**Mean nearest-neighbour distance, electron affinity and effective hole mass computed for sheets that contain sulfur**

For 6 sheets that contain sulfur, mean nearest-neighbour distance, electron affinity and effective hole mass were calculated with PBE+D3(BJ) using GPAW. The results are given below.

```json
[
  {"crystal": "Zr2Se3S", "form": "single layer", "mean nearest-neighbour distance (Å)": 2.617, "electron affinity (eV)": 5.277, "hole mass (mₑ)": 0.18},
  {"crystal": "ZrHf3Se3S5", "form": "single layer", "mean nearest-neighbour distance (Å)": 2.577, "electron affinity (eV)": 5.205, "hole mass (mₑ)": 0.20},
  {"crystal": "ZrHfS4", "form": "3 layers", "mean nearest-neighbour distance (Å)": 2.544, "electron affinity (eV)": 5.361, "hole mass (mₑ)": 0.26},
  {"crystal": "WMoS4", "form": "3 layers", "mean nearest-neighbour distance (Å)": 2.403, "electron affinity (eV)": 4.264, "hole mass (mₑ)": 0.74},
  {"crystal": "MoS2", "form": "3 layers", "mean nearest-neighbour distance (Å)": 2.400, "electron affinity (eV)": 4.323, "hole mass (mₑ)": 0.76},
  {"crystal": "GeS2", "form": "3 layers", "mean nearest-neighbour distance (Å)": 2.253, "electron affinity (eV)": 4.460, "hole mass (mₑ)": 0.70}
]
```

In general, where the mean nearest-neighbour distance is larger, the effective hole mass is smaller. The tendency does not hold for WMoS4 compared with GeS2. Although the mean nearest-neighbour distance of WMoS4 is larger (2.403 Å against 2.253 Å), its effective hole mass, 0.74 mₑ, is larger than the 0.70 mₑ of GeS2. Of all entries, Zr2Se3S has the largest mean nearest-neighbour distance, 2.617 Å, and GeS2 the smallest, 2.253 Å.